# Comparing crystals of four elements by effective electron mass and band gap

In this example, VASP and mBJ were used to calculate the effective electron mass and band gap for 15 crystals of four elements, and the results are collected in the table below. One detail to keep in mind is that the crystal structures were relaxed with r2SCAN before these calculations were made. Only the mean atomic mass is not calculated here. It is simply derived from the formula of each crystal.

| crystal | structure | mean atomic mass (u) | electron mass (mₑ) | band gap (eV) |
|---|---|---|---|---|
| LuScSi2O7 | C2 | 35.28 | 4.706 | 5.96 |
| Sr3HfTi2O9 | P-3m1 | 45.41 | 0.882 | 3.30 |
| Cd4SiGeO8 | P2/m | 48.45 | 0.293 | 2.72 |
| Al3CuAs2Te2 | P-4m2 | 68.69 | 0.414 | 1.31 |
| RbAlC2O6 | R-3 | 23.25 | 1.701 | 7.00 |
| BaCaHf2O6 | P4/mmm | 63.04 | 0.596 | 5.04 |
| Rb2KInF6 | Fm-3m | 43.88 | 0.814 | 8.74 |
| In4AgAu3O8 | Imm2 | 80.38 | 0.474 | 0.74 |
| Sc2GaInN4 | Pmm2 | 41.31 | 0.875 | 2.43 |
| La3ScAl4O12 | Im-3m | 38.08 | 1.833 | 3.07 |
| MgZn3Cd4O8 | P1 | 49.88 | 0.312 | 1.92 |
| BaSc2HfO6 | P4/mmm | 50.17 | 0.780 | 2.63 |
| Al2CuAgO4 | P-6m2 | 36.17 | 0.925 | 1.02 |
| BaCaZr2O6 | Amm2 | 45.59 | 0.871 | 4.32 |
| ZrIn2PbO6 | R32 | 62.41 | 1.211 | 2.73 |

The largest effective electron mass belongs to LuScSi2O7, at 4.706 mₑ. At the other end sits Cd4SiGeO8, whose effective electron mass of 0.293 mₑ is the smallest in the table. Next, compare mean atomic mass and effective electron mass. In this table, a higher mean atomic mass usually goes along with a smaller effective electron mass. Looking closely, ZrIn2PbO6 and Rb2KInF6 do not fit the pattern. The mean atomic mass is 62.41 u for ZrIn2PbO6 and 43.88 u for Rb2KInF6, while the effective electron mass is 1.211 mₑ for ZrIn2PbO6 and 0.814 mₑ for Rb2KInF6, so the effective electron mass of ZrIn2PbO6 is larger. Likewise, comparing BaCaHf2O6 and Cd4SiGeO8 shows that the tendency does not always hold. The mean atomic mass is higher for BaCaHf2O6 (63.04 u) than for Cd4SiGeO8 (48.45 u), but the effective electron mass is larger for BaCaHf2O6 (0.596 mₑ) than for Cd4SiGeO8 (0.293 mₑ). On average, the effective electron mass is 2.049 mₑ for the 4 crystals that contain scandium and 0.772 mₑ for the remaining ones.

Keep in mind that these calculations say nothing about whether every crystal here can actually be made. Some are known only on paper.